Calculated lattice parameter a, elastic constant C44 and maximum zone-centre phonon frequency without LO shift for a set of crystals with the Heusler structure

The following table reports calculated values of the lattice parameter a, elastic constant C44 and maximum zone-centre phonon frequency without LO shift for 8 crystals with the Heusler structure, obtained at the MACE-MPA-0 level in MACE 0.3.16.

| crystal | a (Å) | C44 (GPa) | max. phonon at Γ, no LO shift (cm⁻¹) |
|---|---|---|---|
| Ac2ZnSn | 8.05 | 16.32 | 101 |
| Li2LuMg | 7.09 | 20.35 | 293 |
| Au2PdSn | 6.68 | 35.90 | 120 |
| FePd2Pt | 6.24 | 93.89 | 166 |
| CuRu2Sn | 6.22 | 100.02 | 187 |
| Zn2RhRu | 6.06 | 99.84 | 194 |
| AlCu2W | 5.99 | 95.30 | 261 |
| Al2CoRu | 5.87 | 133.77 | 335 |

In most of these crystals a higher elastic constant C44 is matched by a smaller lattice parameter a, although this holds as a tendency rather than a rule. A counterexample is provided by CuRu2Sn, whose elastic constant C44 is higher than that of AlCu2W (100.02 GPa against 95.30 GPa) while its lattice parameter a is larger (6.22 Å against 5.99 Å). The 3 crystals that contain ruthenium have a mean elastic constant C44 of 111.21 GPa, compared with 52.35 GPa for the remainder. The highest elastic constant C44 in the set belongs to Al2CoRu (133.77 GPa), and the lowest to Ac2ZnSn (16.32 GPa).